Fermi velocities of crystals of space group P4/mmm

I calculated the Fermi velocities of 15 crystals of space group P4/mmm with r2SCAN, using VASP, and collected the results in the following table. Before these calculations, all structures had been relaxed with PBEsol. No calculation was needed for the mean atomic mass, as it was obtained from the formula of each crystal.

```
crystal  mean Fermi velocity (×10⁵ m/s)  mean atomic mass (u)
CoNiO2                            1.932                  37.4
Sr2CoAg                           3.469                  85.5
CuIr                              3.565                 127.9
ScTlTe2                           3.665                 126.1
BeNiPt2                           3.688                 114.5
NbAg2Rh                           3.934                 102.9
CuPt                              4.445                 129.3
GaTlTe2                           5.082                 132.3
Ti2CN                             6.387                  30.4
Au2HgN                            6.394                 152.1
HfCrN2                            6.400                  64.6
Tl2BiSb                           6.743                 184.9
ZrHfB2                            6.938                  72.8
TaNbC2                            9.097                  74.5
CaTe3                            16.182                 105.7
```

The mean atomic mass and the Fermi velocity did not appear to be related in any clear way. Of all the crystals in the table, CaTe3 had the highest Fermi velocity (16.182 ×10⁵ m/s), and CoNiO2 had the lowest Fermi velocity (1.932 ×10⁵ m/s).